Survey of band gaps in crystals of space group P-4m2 that contain oxygen

For this screening we calculated the band gaps of 11 crystals of space group P-4m2 that contain oxygen using PBEsol as implemented in CP2K, and the results are collected in the table. The crystal structures were relaxed beforehand with PBE. The column with the mean atomic mass needs no calculation, since it follows from the chemical formula.

| crystal | band gap (eV) | mean atomic mass (u) |
|---|---|---|
| LuTaO4 | 2.059 | 70.0 |
| ZrHfO4 | 4.270 | 55.6 |
| LuNbO4 | 1.264 | 55.3 |
| HfSn3O8 | 1.113 | 55.2 |
| LaNbO4 | 1.291 | 49.3 |
| Zr3HfO8 | 4.120 | 48.3 |
| ZrNbO4 | 0.000 | 41.4 |
| YNbO4 | 1.600 | 41.0 |
| HfTi3O8 | 2.328 | 37.5 |
| TiNbO4 | 0.000 | 34.1 |
| ScNbO4 | 1.793 | 33.6 |

- Moving down a group changes the band gap in a steady downward way here: ScNbO4 1.793 eV, YNbO4 1.600 eV, LaNbO4 1.291 eV.
- Sorting by mean atomic mass leaves the band gap without a clear pattern.
- TiNbO4 and ScNbO4 have nearly the same mean atomic mass (34.1 u and 33.6 u), but their values of band gap differ clearly: 0.000 eV against 1.793 eV.